We look at 8 crystals that contain barium. The table gives their band gaps. The values were calculated in VASP 6.6.1 with G0W0@PBE. The atomic positions and cells had already been relaxed with PBEsol. The mean atomic mass does not come from the calculations. It is found from the formula alone.

```json
[
  {"crystal": "BaSnS2", "structure": "R-3m", "band gap (eV)": 1.97, "mean atomic mass (u)": 80},
  {"crystal": "BaPbS2", "structure": "R-3m", "band gap (eV)": 2.48, "mean atomic mass (u)": 102},
  {"crystal": "Ba4Te3Se", "structure": "Pm-3m", "band gap (eV)": 2.53, "mean atomic mass (u)": 126},
  {"crystal": "BaO", "structure": "NiAs type", "band gap (eV)": 3.59, "mean atomic mass (u)": 77},
  {"crystal": "BaCaTi2O6", "structure": "Amm2", "band gap (eV)": 3.83, "mean atomic mass (u)": 37},
  {"crystal": "Ba2LaTaO6", "structure": "Fm-3m", "band gap (eV)": 4.84, "mean atomic mass (u)": 69},
  {"crystal": "BaCaZrHfO6", "structure": "Pmmm", "band gap (eV)": 5.06, "mean atomic mass (u)": 54},
  {"crystal": "BaCdF4", "structure": "R-3m", "band gap (eV)": 6.52, "mean atomic mass (u)": 54}
]
```

Of all the crystals, BaCdF4 has the largest band gap. It is 6.52 eV. At the other end stands BaSnS2, with 1.97 eV. Crystals with a larger band gap mostly have a lower mean atomic mass. The trend has exceptions. One is Ba4Te3Se. Its band gap is 2.53 eV, above the 1.97 eV of BaSnS2. But its mean atomic mass, 126 u, is higher than the 80 u of BaSnS2.